Shear modulus, transverse speed of sound and mean nearest-neighbour distance of crystals that contain tantalum

Calculated quantities: shear modulus, transverse speed of sound and mean nearest-neighbour distance. Set: 7 crystals that contain tantalum. Method: PBE. Program: unnamed code.

| crystal | shear modulus (GPa) | transverse speed of sound (km/s) | mean nearest-neighbour distance (Å) |
|---|---|---|---|
| TaN (rock salt) | 107 | 2.664 | 2.208 |
| Li2TaNbO6 (R3) | 68 | 3.392 | 1.959 |
| TiTaN2 (I4_1/amd) | 163 | 3.950 | 2.149 |
| HfTaN (P4/nmm) | 78 | 2.355 | 2.215 |
| Ta2VB6 (R-3m) | 213 | 4.626 | 1.964 |
| Sr3LiTaO6 (R-3c) | 47 | 2.881 | 2.167 |
| TaMo3 (Fm-3m) | 107 | 2.998 | 2.766 |

The largest mean nearest-neighbour distance in the table belongs to TaMo3 (2.766 Å), the smallest to Li2TaNbO6 (1.959 Å). Crystals with a higher transverse speed of sound mostly have a smaller mean nearest-neighbour distance. TaMo3 and TaN deviate from this tendency. TaMo3 has the higher transverse speed of sound of the two (2.998 km/s against 2.664 km/s), yet its mean nearest-neighbour distance is larger than that of TaN (2.766 Å against 2.208 Å).